The table lists the elastic constant C12, transverse speed of sound and longitudinal speed of sound of 21 crystals of three elements, all calculated with MACE-MPA-0 in MACE 0.3.16.

| crystal | C12 (GPa) | transverse speed of sound (km/s) | longitudinal speed of sound (km/s) |
|---|---|---|---|
| Cd2SnO4 (spinel) | 93.9 | 2.2 | 4.9 |
| Al3GaSe6 (R3) | 56.6 | 2.3 | 4.5 |
| MnCr2B2 (P4/mbm) | 139.9 | 5.3 | 8.7 |
| In4Sb3As (P-43m) | 36.4 | 1.8 | 3.5 |
| Ti3Al2Mo (P-3m1) | 120.3 | 3.5 | 6.7 |
| Ga3In5Pt4 (P-43m) | 73.1 | 1.3 | 3.3 |
| FeCoNi2 (I-4m2) | 159.2 | 3.3 | 6.1 |
| ZnCdO2 (P-4m2) | 63.4 | 2.1 | 4.9 |
| GaAu5P (P4/mmm) | 82.8 | 0.7 | 2.7 |
| HfPbO3 (P4/mbm) | 109.6 | 2.9 | 5.3 |
| Sc2PCl3 (P4/mmm) | 29.1 | 3.5 | 6.0 |
| NbGaO4 (I-4m2) | 140.1 | 3.1 | 6.8 |
| Cd3Se2S (P-3m1) | 42.7 | 2.1 | 3.9 |
| Cu2AgPt (P4mm) | 72.4 | 1.9 | 4.0 |
| Y2Mg3Bi4 (P-43m) | 32.0 | 0.9 | 3.0 |
| Sr5TeSe4 (I4/m) | 20.2 | 2.4 | 4.0 |
| V2Si3C5 (P3m1) | 128.4 | 4.4 | 8.9 |
| La3YN (Pm-3m) | 35.8 | 2.2 | 3.8 |
| TaAlFe2 (Heusler) | 179.7 | 3.5 | 6.4 |
| Al3In2N5 (R-3m) | 159.6 | 4.6 | 8.1 |
| LaRhSb (P-62m) | 73.0 | 1.8 | 3.9 |

The elastic constant C12 ranges from 20.2 GPa for Sr5TeSe4 to 179.7 GPa for TaAlFe2. There is a tendency for the elastic constant C12 to be higher in crystals whose longitudinal speed of sound is higher. The tendency does not hold for Sc2PCl3 and GaAu5P. The longitudinal speed of sound of Sc2PCl3 is higher (6.0 km/s against 2.7 km/s), but its elastic constant C12 is lower (29.1 GPa against 82.8 GPa). Averaged over the 3 crystals that contain selenium, the elastic constant C12 is 39.8 GPa. For the remaining crystals it is 96.0 GPa. With almost equal longitudinal speeds of sound (6.1 km/s and 6.0 km/s), FeCoNi2 and Sc2PCl3 still differ clearly in elastic constant C12, at 159.2 GPa and 29.1 GPa.